Using MACE 0.3.16 with MACE-MPA-0+D3(BJ), the Poisson's ratio, Debye temperature, elastic constant C33 and longitudinal speed of sound were computed for 14 crystals of two elements. The table below summarises the results.

| crystal | structure | Poisson's ratio | elastic Debye temperature (K) | C33 (GPa) | longitudinal speed of sound (km/s) |
|---|---|---|---|---|---|
| Bi3Sb5 | R3m | 0.3361 | 123.8 | 29 | 2.363 |
| TiO2 | P3_121 | 0.1753 | 268.9 | 33 | 3.468 |
| AgI | wurtzite | 0.4337 | 89.3 | 43 | 2.509 |
| B2S3 | P3_121 | 0.2313 | 375.7 | 47 | 5.033 |
| CdTe | wurtzite | 0.3764 | 137.9 | 65 | 3.021 |
| CdTe | P3_221 | 0.3372 | 175.9 | 90 | 3.325 |
| SiO2 | P3_121 | 0.0914 | 561.7 | 103 | 6.000 |
| Y2O3 | R-3c | 0.3107 | 465.0 | 171 | 6.522 |
| Lu2O3 | R-3c | 0.2870 | 402.1 | 225 | 5.255 |
| AlN | wurtzite | 0.2481 | 869.8 | 237 | 9.932 |
| NbAs | I4_1md | 0.3034 | 467.2 | 281 | 6.787 |
| SnO2 | rutile | 0.2981 | 511.7 | 365 | 6.629 |
| TiO2 | rutile | 0.2933 | 738.7 | 440 | 8.995 |
| GeO2 | rutile | 0.2420 | 732.3 | 479 | 8.069 |

A higher longitudinal speed of sound was usually found in the crystals whose elastic constant C33 was higher. One exception was CdTe (wurtzite), whose elastic constant C33 of 65 GPa was higher than the 33 GPa of TiO2 (P3_121), while its longitudinal speed of sound, 3.021 km/s, was lower than that of TiO2 (P3_121), 3.468 km/s.